Crystals that contain hafnium: density and volume per atom

Calculations with PET-OMAD-S in UPET gave the density and volume per atom shown here. The set covers 15 crystals that contain hafnium. Mean atomic mass comes from the formula, not from the calculations.

```json
[
  {"crystal": "HfSi", "structure": "rock salt", "density (g/cm³)": 9.25, "mean atomic mass (u)": 103.29, "volume per atom (Å³)": 18.540},
  {"crystal": "Hf2V2CN3", "structure": "C2/m", "density (g/cm³)": 10.49, "mean atomic mass (u)": 64.11, "volume per atom (Å³)": 10.149},
  {"crystal": "Hf7VSi8", "structure": "Pmmm", "density (g/cm³)": 9.50, "mean atomic mass (u)": 95.32, "volume per atom (Å³)": 16.660},
  {"crystal": "RbHfCuN2", "structure": "P-4m2", "density (g/cm³)": 6.57, "mean atomic mass (u)": 71.10, "volume per atom (Å³)": 17.966},
  {"crystal": "Hf2TiO6", "structure": "Immm", "density (g/cm³)": 9.13, "mean atomic mass (u)": 55.65, "volume per atom (Å³)": 10.118},
  {"crystal": "HfGe", "structure": "zinc blende", "density (g/cm³)": 7.66, "mean atomic mass (u)": 125.56, "volume per atom (Å³)": 27.222},
  {"crystal": "Hf3GeO8", "structure": "Amm2", "density (g/cm³)": 9.50, "mean atomic mass (u)": 61.34, "volume per atom (Å³)": 10.726},
  {"crystal": "HfAl2SnO6", "structure": "P4/mmm", "density (g/cm³)": 7.44, "mean atomic mass (u)": 44.72, "volume per atom (Å³)": 9.976},
  {"crystal": "HfTi7N4", "structure": "Imm2", "density (g/cm³)": 6.34, "mean atomic mass (u)": 47.47, "volume per atom (Å³)": 12.428},
  {"crystal": "HfTi3O8", "structure": "C222", "density (g/cm³)": 5.22, "mean atomic mass (u)": 37.51, "volume per atom (Å³)": 11.940},
  {"crystal": "Hf3AsPS3", "structure": "P-6", "density (g/cm³)": 7.95, "mean atomic mass (u)": 92.19, "volume per atom (Å³)": 19.269},
  {"crystal": "ZrHfSi2", "structure": "P2_1/m", "density (g/cm³)": 7.96, "mean atomic mass (u)": 81.47, "volume per atom (Å³)": 17.002},
  {"crystal": "Hf5Nb", "structure": "Pmm2", "density (g/cm³)": 13.07, "mean atomic mass (u)": 164.23, "volume per atom (Å³)": 20.864},
  {"crystal": "Hf3WC4", "structure": "P4/mmm", "density (g/cm³)": 13.68, "mean atomic mass (u)": 95.92, "volume per atom (Å³)": 11.647},
  {"crystal": "BaSrHfNbO6", "structure": "F-43m", "density (g/cm³)": 7.20, "mean atomic mass (u)": 59.23, "volume per atom (Å³)": 13.669}
]
```

A higher mean atomic mass usually goes with a larger volume per atom in this table. Not all pairs follow the trend. Hf2V2CN3 has a higher mean atomic mass than HfTi7N4 (64.11 u vs. 47.47 u). Its volume per atom is smaller, though: 10.149 Å³ vs. 12.428 Å³. Split the table by whether the crystals contain oxygen. The 5 that do have a mean volume per atom of 11.286 Å³. The others have 17.175 Å³.

Calculations like these do not tell whether a crystal can actually be made. Several of the crystals here exist only on paper.